**Table: density, density of states near the Fermi level and volume per atom for crystals of two elements**

For this entry we calculated the density, density of states near the Fermi level and volume per atom of 11 crystals of two elements, using rVV10 as implemented in VASP. The mean atomic mass column is taken from the formula, not from any of the runs.

\begin{tabular}{lrrrrr}
\hline
crystal & structure & density (g/cm³) & mean atomic mass (u) & DOS within 0.2 eV of the Fermi level (states/eV per atom) & volume per atom (Å³) \\
\hline
GeSe & NiAs type & 5.194 & 76 & 0.1 & 24.2 \\
Sn2Te & Cmcm & 5.312 & 122 & 0.2 & 38.0 \\
Al2Cu & P2\_1/m & 4.417 & 39 & 0.3 & 14.7 \\
FePt2 & P-3m1 & 16.252 & 149 & 0.8 & 15.2 \\
FeNi & WC type & 8.314 & 57 & 0.9 & 11.4 \\
HfAg & P4/nmm & 11.893 & 143 & 0.6 & 20.0 \\
Se2C & CdI2 type & 5.336 & 57 & 0.7 & 17.6 \\
TiNb & CsCl type & 6.617 & 70 & 2.1 & 17.7 \\
ScCu & CsCl type & 5.180 & 54 & 0.7 & 17.4 \\
NbTe2 & R3m & 6.859 & 116 & 1.0 & 28.1 \\
ZrTe & Pnma & 7.115 & 109 & 0.4 & 25.5 \\
\hline
\end{tabular}

The density ranges from 4.417 g/cm³ for Al2Cu up to 16.252 g/cm³ for FePt2. There is a rough trend in the table: a higher density mostly comes with a higher mean atomic mass.

An exception to watch for is FeNi. Its density of 8.314 g/cm³ is above the 5.312 g/cm³ of Sn2Te, and still its mean atomic mass (57 u) is lower than that of Sn2Te (122 u). It may look odd that Sn2Te is less dense than FeNi while its atoms are heavier. The explanation is the volume per atom: 38.0 Å³ for Sn2Te against 11.4 Å³ for FeNi. Since density is mean atomic mass over volume per atom, the extra room more than makes up for the heavier atoms.